### Density, volume per atom and formation energy across crystals that contain barium

The following table collects calculated values of the density, volume per atom and formation energy for 11 crystals that contain barium. Each value was obtained with PET-MAD-S 1.6, as implemented in UPET 0.3.1.

\begin{tabular}{lrrr}
\hline
crystal & density (g/cm³) & volume per atom (Å³) & formation energy (eV/atom) \\
\hline
BaTiS4 (C2/c) & 3.1 & 28.0 & -1.58 \\
Ba2Li2AsP (Pmm2) & 4.2 & 26.3 & -1.11 \\
BaH2 (Pnma) & 4.2 & 18.4 & -0.62 \\
BaCaGa4P4 (P-3m1) & 4.3 & 22.3 & -0.78 \\
Ba5Br8Cl2 (P4/n) & 4.4 & 35.5 & -2.75 \\
Ba2Se3S (P1) & 4.6 & 32.7 & -1.65 \\
BaAu4S6 (R-3m) & 5.1 & 33.2 & -0.41 \\
BaZnF4 (R-3m) & 5.2 & 14.9 & -3.21 \\
Ba2AuP (Heusler) & 6.8 & 30.5 & -1.08 \\
BaPd2CS (P4mm) & 7.0 & 18.8 & -0.33 \\
BaPd2As2 (I4/mmm) & 7.8 & 21.3 & -0.84 \\
\hline
\end{tabular}

The formation energy ranges from −3.21 eV/atom for BaZnF4 to −0.33 eV/atom for BaPd2CS. No clear trend connects the formation energy with the density here.